### Table of formation energy, density and volume per atom for crystals of three elements

Values of formation energy, density and volume per atom for 13 crystals of three elements are given below. They were computed with GPAW using PBEsol. The mean atomic mass is not a calculated result. It follows from the chemical formula.

```
crystal   structure  formation energy (eV/atom)  mean atomic mass (u)  density (g/cm³)  volume per atom (Å³)
BSbN2           R3m                       0.246                  40.1             6.37                  10.5
SbTe3H          R-3                       0.194                 101.1             6.76                  24.8
In5Sb2P3         Cm                      -0.136                  91.1             5.29                  28.6
AgIrTe4      P2_1/c                      -0.175                 135.1             9.20                  24.4
Ca2AuN      Heusler                      -0.270                  72.8             6.52                  18.5
Al2NiCu       P-6m2                      -0.310                  44.1             5.72                  12.8
CaMgH4       P4/mmm                      -0.336                  11.4             1.78                  10.7
SnPb3Te4      Pm-3m                      -0.337                 156.3             7.96                  32.6
Al5As3P2       Imm2                      -0.486                  42.2             3.19                  21.9
SrNi2As2     I4/mmm                      -0.692                  71.0             6.84                  17.2
KLiSe        P4/nmm                      -1.218                  41.7             2.91                  23.8
Li4TiS4       I-42m                      -1.327                  22.7             1.87                  20.2
Sc3InN4      I4/mmm                      -1.478                  38.2             5.52                  11.5
```

Among the crystals listed, volume per atom is largest for SnPb3Te4 and smallest for BSbN2, with 32.6 Å³ and 10.5 Å³ respectively. A larger volume per atom mostly goes with a higher mean atomic mass. KLiSe departs from the tendency relative to Ca2AuN: volume per atom 23.8 Å³ against 18.5 Å³, mean atomic mass 41.7 u against 72.8 u. Its mean atomic mass is thus lower although its volume per atom is larger. The 3 crystals that contain tellurium have a mean volume per atom of 27.3 Å³. For the others, the mean is 17.6 Å³.